## Crystals of space group P-3m1: calculated band gaps

For 11 crystals of space group P-3m1, band gaps were computed using PBEsol in ABINIT, and the results are collected below. Relaxation of the structures was done separately, with PBE, before the runs listed here. The column for mean atomic mass is taken from the formula of each crystal.

\begin{tabular}{lrr}
\hline
crystal & mean atomic mass (u) & band gap (eV) \\
\hline
RuMo & 99 & 0.0 \\
GaInCu2O4 & 47 & 0.3 \\
RbAgBr2 & 88 & 2.0 \\
Sc2AlN3 & 26 & 0.3 \\
RbAgI2 & 112 & 2.0 \\
ScAlCu2O4 & 33 & 1.7 \\
Sc2InN3 & 41 & 1.0 \\
InAgBr2 & 96 & 1.2 \\
Sc2GaN3 & 34 & 0.8 \\
Ca2PbBr6 & 85 & 3.0 \\
SrSi2Sn2 & 76 & 0.0 \\
\hline
\end{tabular}

Within this set, the band gap cannot be read off from the mean atomic mass. Splitting the table, the 3 crystals that contain bromine give a mean band gap of 2.1 eV, and the remaining ones 0.8 eV.